Calculated with PBE+D3(BJ) in VASP, the change in volume per atom and distance to the site's neighbours of 9 phosphorus-doped crystals are collected in the table below.

| crystal | crystal structure | defect | change in volume (%) | mean distance to neighbours (Å) |
|---|---|---|---|---|
| Sn2Se3S | P3m1 | P-doped, cell of 24 atoms | −2.902 | 2.645 |
| HfSeS | P-3m1 | P-doped, cell of 24 atoms | −1.255 | 2.534 |
| HfS2 | CdI2 type | P-doped, −1% biaxial strain in the (0001) plane, cell of 27 atoms | −1.710 | 2.554 |
| ZrSeS | P6_3mc | P-doped, cell of 24 atoms | 1.018 | 2.503 |
| ZrSe2 | CdI2 type | P-doped, cell of 27 atoms | −1.529 | 2.545 |
| WMo3Se2S6 | P3m1 | P-doped, cell of 36 atoms | −0.505 | 2.414 |
| Sn4Se5S3 | Pm | P-doped, cell of 24 atoms | −2.880 | 2.632 |
| Hf2Te3Se | P3m1 | P-doped, cell of 24 atoms | 1.121 | 2.565 |
| InBi3Se3S3 | Cm | P-doped, cell of 30 atoms | −1.844 | 2.935 |

Change in volume per atom and distance to the site's neighbours tend to move in opposite directions here, with some exceptions. One exception: P-doped Hf2Te3Se has the larger change in volume per atom (1.121 % against −1.255 % for P-doped HfSeS), yet its distance to the site's neighbours (2.565 Å) is larger than that of P-doped HfSeS (2.534 Å). At the top of the change in volume per atom range sits P-doped Hf2Te3Se with 1.121 %. At the bottom is P-doped Sn2Se3S with −2.902 %.